A survey of minimum direct gaps in crystals of space group C2

Listed below are 10 crystals of space group C2 together with their minimum direct gaps, as calculated with PBEsol+D3(BJ) in GPAW. The crystal structures had been relaxed beforehand with r2SCAN. The mean atomic mass is not a result of the calculations. It follows directly from the chemical formula.

| crystal | mean atomic mass (u) | minimum direct gap (eV) |
|---|---|---|
| Li4GeCO6 | 17 | 4.369 |
| GeSnO4 | 43 | 2.615 |
| ZnAl4CdSe8 | 66 | 2.050 |
| Cu2B2SeS3 | 40 | 1.669 |
| Li3Cu5O4 | 34 | 1.394 |
| ZnGa4CdSe8 | 78 | 1.376 |
| ZnIn4CdSe8 | 91 | 0.902 |
| Tl3Cu5O4 | 83 | 0.876 |
| Cu5Ag3O4 | 59 | 0.299 |
| Cu5Au3O4 | 81 | 0.257 |

The minimum direct gap spans a range from 0.257 eV for Cu5Au3O4 to 4.369 eV for Li4GeCO6. There is a general tendency for the mean atomic mass to be lower where the minimum direct gap is larger. A counterexample is provided by GeSnO4 and Li3Cu5O4. With a minimum direct gap of 2.615 eV, GeSnO4 lies above Li3Cu5O4 at 1.394 eV, but its mean atomic mass, at 43 u, is higher than the 34 u found for Li3Cu5O4. Along ZnAl4CdSe8 2.050 eV, ZnGa4CdSe8 1.376 eV, ZnIn4CdSe8 0.902 eV, in which one element descends its group of the periodic table, the minimum direct gap goes down with every step.